The table lists the lattice parameter b and mean nearest-neighbour distance of 16 crystals of space group Pm, calculated with MACE-MPA-0+D3(BJ) in MACE 0.3.16.

| crystal | b (Å) | mean nearest-neighbour distance (Å) |
|---|---|---|
| BiSb3Te6 | 4.2957 | 3.04 |
| Zn4Te3Se | 4.2476 | 2.55 |
| GaIn5As2P4 | 4.1748 | 2.51 |
| Bi4Sb4Te5SeS6 | 4.1213 | 2.89 |
| Zn3HgSe4 | 4.0745 | 2.48 |
| Al3InAs4 | 4.0649 | 2.47 |
| BiSb6AsSe12 | 4.0028 | 2.80 |
| Zn2CdHgSeS3 | 3.9994 | 2.41 |
| Zn3Cd2HgS6 | 3.9476 | 2.39 |
| LiNbAlBiO6 | 3.8688 | 1.93 |
| HfPtSe2S2 | 3.6348 | 2.48 |
| ZrTiP2Cl2 | 3.6047 | 2.50 |
| MgCdSn2O4 | 3.5500 | 2.09 |
| ZrSi2N4 | 3.0974 | 1.80 |
| Si3Ge2SnN8 | 3.0520 | 1.78 |
| Si5GeN8 | 2.9353 | 1.74 |

Of all entries, BiSb3Te6 has the largest lattice parameter b (4.2957 Å) and Si5GeN8 the smallest lattice parameter b (2.9353 Å). Compared pair by pair, the crystal whose lattice parameter b is larger usually has the larger mean nearest-neighbour distance too. Zn2CdHgSeS3 and ZrTiP2Cl2 go against this tendency. Zn2CdHgSeS3 has the larger lattice parameter b (3.9994 Å against 3.6047 Å), yet its mean nearest-neighbour distance is smaller: 2.41 Å against 2.50 Å. The 3 crystals that contain silicon have a mean lattice parameter b of 3.0282 Å, the others a mean of 3.9682 Å. Not all of these crystals are necessarily possible to make, and calculations of this kind cannot decide this. Some exist only on paper.